Calculations with PBE in VASP yielded the mean nearest-neighbour distance, longitudinal speed of sound and transverse speed of sound of 9 crystals of space group Pm-3m, which are listed below.

| crystal | mean nearest-neighbour distance (Å) | longitudinal speed of sound (km/s) | transverse speed of sound (km/s) |
|---|---|---|---|
| SrPb3Se4 | 3.117 | 3.4 | 1.91 |
| Na4Br3F | 2.913 | 3.6 | 2.08 |
| GaIn3N4 | 2.313 | 6.1 | 3.51 |
| Sc3AlGe | 2.718 | 6.0 | 3.51 |
| Zr3HfN4 | 2.291 | 7.2 | 4.15 |
| Mg3ZnO4 | 2.136 | 8.3 | 4.90 |
| Nb4C3N | 2.233 | 8.5 | 5.00 |
| Ti4CN3 | 2.134 | 10.2 | 6.24 |
| ScAl3N4 | 2.109 | 10.8 | 6.75 |

The mean nearest-neighbour distance ranges from 2.109 Å for ScAl3N4 to 3.117 Å for SrPb3Se4. Crystals with a larger mean nearest-neighbour distance tend to have a lower longitudinal speed of sound. One departure from the trend involves Nb4C3N and Mg3ZnO4: Nb4C3N has the larger mean nearest-neighbour distance of the two (2.233 Å versus 2.136 Å) but the higher longitudinal speed of sound (8.5 km/s versus 8.3 km/s).